The following table contains calculated electron affinity, minimum direct gap and ionisation energy for 9 films that contain arsenic. The calculations were done with r2SCAN in GPAW 26.7.0. Before these calculations, I relaxed all structures with LDA.

```
crystal          crystal structure    film  electron affinity (eV)  minimum direct gap (eV)  ionisation energy (eV)
Ga3AlAs4(010)                   Cm   9.9 Å                     3.8                      1.9                   5.467
Ga3AsP2(100)                 I-4m2   7.7 Å                     4.1                      1.9                   5.418
GaAlAs2(010)                    Cm  17.9 Å                     3.8                      1.8                   5.365
GaInAsP(11-20)                 R3m   8.1 Å                     3.9                      1.8                   5.349
BeGeAs2(11-20)                 R3m   7.6 Å                     4.8                      0.9                   5.165
GaInBiAs(11-20)               P3m1   4.3 Å                     3.5                      1.6                   5.111
Ga3SbAsP(11-20)               P3m1   8.0 Å                     4.0                      1.5                   5.105
Al2BiAs(11-20)                 R3m   8.4 Å                     4.0                      1.4                   4.924
GaAs(110)                     Pa-3  12.2 Å                     4.3                      0.5                   4.806
```

There is a general tendency for the minimum direct gap to be larger when the ionisation energy is higher. For BeGeAs2(11-20) and Ga3SbAsP(11-20), the trend is reversed: BeGeAs2(11-20) has the higher ionisation energy of the two (5.165 eV and 5.105 eV), but the minimum direct gap of BeGeAs2(11-20) (0.9 eV) is smaller than that of Ga3SbAsP(11-20) (1.5 eV).